# Electron affinity, ionisation energy and band gap calculated for sheets that contain bromine

Calculations with r2SCAN in GPAW provided the electron affinity, ionisation energy and band gap of the 6 sheets that contain bromine listed here. The geometries were taken from an earlier relaxation with rev-vdW-DF2.

```
crystal          form  electron affinity (eV)  ionisation energy (eV)  band gap (eV)
PbBr2        3 layers                   4.180                     7.1            3.0
Ge2PBr       2 layers                   4.318                     5.7            1.4
GaSBr    single layer                   4.925                     6.7            1.8
CrSBr    single layer                   5.358                     6.5            1.2
CoSBr    single layer                   5.773                     6.0            0.3
VBr3         2 layers                   5.792                     6.2            0.4
```

- As a tendency, the electron affinity is smaller for the crystals with a larger band gap.
- GaSBr and Ge2PBr run against this tendency. The band gap is 1.8 eV for GaSBr and 1.4 eV for Ge2PBr, but the electron affinity of GaSBr, 4.925 eV, is larger than that of Ge2PBr, 4.318 eV.
- Among these crystals, the band gap is largest for PbBr2, at 3.0 eV, and smallest for CoSBr, at 0.3 eV.